**Computed minimum direct gaps for a set of crystals that contain scandium**

Calculated values of the minimum direct gaps are presented for 10 crystals that contain scandium. The calculations were carried out with VASP 6.6.1 at the G0W0@PBE level. Structural relaxation was carried out beforehand at the PBE level. Unlike the other columns, the mean atomic mass is determined by the formula and not by calculation.

| crystal | structure | minimum direct gap (eV) | mean atomic mass (u) |
|---|---|---|---|
| ScGaN2 | Pmmn | 2.67 | 35.7 |
| ScNiBi | half-Heusler | 0.81 | 104.2 |
| ScInN2 | Pmmn | 2.50 | 46.9 |
| ScAlInN3 | P3m1 | 3.24 | 38.1 |
| KScO2 | R-3m | 6.09 | 29.0 |
| ScGaO3 | R3c | 5.23 | 32.5 |
| Sc2SO2 | I4/mmm | 3.84 | 30.8 |
| ScTaO4 | I-4m2 | 4.42 | 48.3 |
| Sc2SiGeO7 | Cm | 7.13 | 27.5 |
| ScInO3 | R3c | 4.00 | 41.6 |

On the whole, the data show an inverse tendency, with a lower mean atomic mass mostly found alongside a larger minimum direct gap. Comparing ScTaO4 with ScGaN2 illustrates a departure from the trend. With a minimum direct gap of 4.42 eV against 2.67 eV, ScTaO4 might be expected to follow the pattern, yet its mean atomic mass of 48.3 u is higher than the 35.7 u found for ScGaN2.